The table lists the density of states near the Fermi level, Drude plasma energy and product of resistivity and mean free path of 7 crystals of two elements, calculated with PBE in GPAW 26.7.0.

| crystal | DOS within 0.2 eV of the Fermi level (states/eV per atom) | Drude plasma energy (eV) | resistivity × mean free path (×10⁻¹⁶ Ω m²) |
|---|---|---|---|
| SrCd (CsCl type) | 0.73 | 4.8 | 14.7 |
| Hf2Zn (I4/mmm) | 0.73 | 4.2 | 12.6 |
| InRh (CsCl type) | 0.60 | 4.8 | 12.1 |
| YAu (CsCl type) | 0.59 | 5.2 | 12.5 |
| TaAl3 (Imm2) | 0.39 | 6.0 | 11.6 |
| PtSn2 (fluorite) | 0.36 | 5.9 | 13.9 |
| LaC2 (I4/mmm) | 0.35 | 5.6 | 12.5 |

In general, the Drude plasma energy is lower where the density of states near the Fermi level is higher. The tendency fails for TaAl3 and LaC2. Although TaAl3 has the higher density of states near the Fermi level, 0.39 states/eV per atom against 0.35 states/eV per atom, its Drude plasma energy of 6.0 eV is higher than the 5.6 eV of LaC2.